The data set covers 8 crystals of space group F-43m. For each crystal it gives Fermi velocity and product of resistivity and mean free path, calculated with PBEsol using GPAW 26.7.0.

```
crystal   mean Fermi velocity (×10⁵ m/s)  resistivity × mean free path (×10⁻¹⁶ Ω m²)
TiIrWMo                             3.62                                        10.7
Li2AlRh                             7.75                                         9.6
Li2TlAu                            10.40                                        10.4
Li2InRh                             7.55                                        10.6
Li2InAg                            10.45                                         9.6
TiTaIrMo                            4.81                                        18.8
Li2GaRh                             7.79                                         9.6
Li2GaPd                             8.56                                         8.3
```

Where the Fermi velocity is higher, the product of resistivity and mean free path is usually smaller. Li2TlAu and Li2AlRh run against this tendency. The Fermi velocity of Li2TlAu is higher, at 10.40 ×10⁵ m/s against 7.75 ×10⁵ m/s. Yet its product of resistivity and mean free path is larger, at 10.4 ×10⁻¹⁶ Ω m² against 9.6 ×10⁻¹⁶ Ω m².